# Point defects in crystals that contain tin and their calculated maximum gap near the Fermi level and maximum atomic spin moment

The table below lists the maximum gap near the Fermi level and maximum atomic spin moment of 8 point defects in crystals that contain tin, all calculated with PW91 in SIESTA. Before these calculations, the structures were relaxed with a different method, PBE.

```
crystal     crystal structure                                     defect  max. gap near the Fermi level (eV)  max. spin moment of an atom (μB)
ZnSnO3                    R-3                                   12.5% Cu                                 0.6                              0.60
HfZn2SnO6                  R3                                     25% Ag                                 1.7                              0.34
SiSnC2                   P3m1                                   11.1% Bi                                 0.7                              0.35
CsTlSnF6                 P3m1  F vacancy (1-fold site), cell of 26 atoms                                 2.3                              0.47
SnSiO4                 C222_1               Si vacancy, cell of 23 atoms                                 1.1                              1.05
Si3GeSn2N8                 C2                 Al-doped, cell of 28 atoms                                 1.5                              0.22
CdMoSnO6                 P312           H interstitial, cell of 28 atoms                                 1.7                              0.29
SnS2                    Fd-3m                 In-doped, cell of 24 atoms                                 1.0                              0.11
```

The maximum gap near the Fermi level is largest for the F vacancy in CsTlSnF6, at 2.3 eV, and smallest for ZnSnO3 with 12.5% Cu, at 0.6 eV. In this table, the maximum gap near the Fermi level and the maximum atomic spin moment show no clear relation to each other.